**Minimum direct gaps of crystals that contain sulfur**

Below are minimum direct gaps of 10 crystals that contain sulfur. None of the values is measured. They were computed in SIESTA 5.4.2 with PBEsol. The mean atomic mass is not a calculated result. It follows from the formula.

| crystal | structure | minimum direct gap (eV) | mean atomic mass (u) |
|---|---|---|---|
| NaAgB2S4 | I422 | 1.9 | 35.1 |
| MgZn5Te2S4 | P3m1 | 0.2 | 61.2 |
| BaTiSO2 | P4/mmm | 0.8 | 49.9 |
| Pb7Se5S2 | R-3m | 0.3 | 136.4 |
| Ag5SbS4 | Cmc2_1 | 0.7 | 78.9 |
| Na3PS4 | P-42_1c | 2.1 | 28.5 |
| Cd4TeSeS2 | P-4m2 | 0.5 | 90.0 |
| Ca2ZrSnS6 | P2_1/c | 0.6 | 48.2 |
| Cd2HgS3 | P3m1 | 0.4 | 86.9 |
| Sc2AlGaS6 | R3 | 1.8 | 37.9 |

The largest minimum direct gap belongs to Na3PS4, at 2.1 eV. The smallest belongs to MgZn5Te2S4, at 0.2 eV. The minimum direct gap and the mean atomic mass tend to move in opposite directions. Crystals with a larger minimum direct gap mostly have a lower mean atomic mass. The trend fails for Cd4TeSeS2 and MgZn5Te2S4. By minimum direct gap, Cd4TeSeS2 is ahead: 0.5 eV against 0.2 eV. By mean atomic mass, the result is higher for Cd4TeSeS2: 90.0 u against 61.2 u.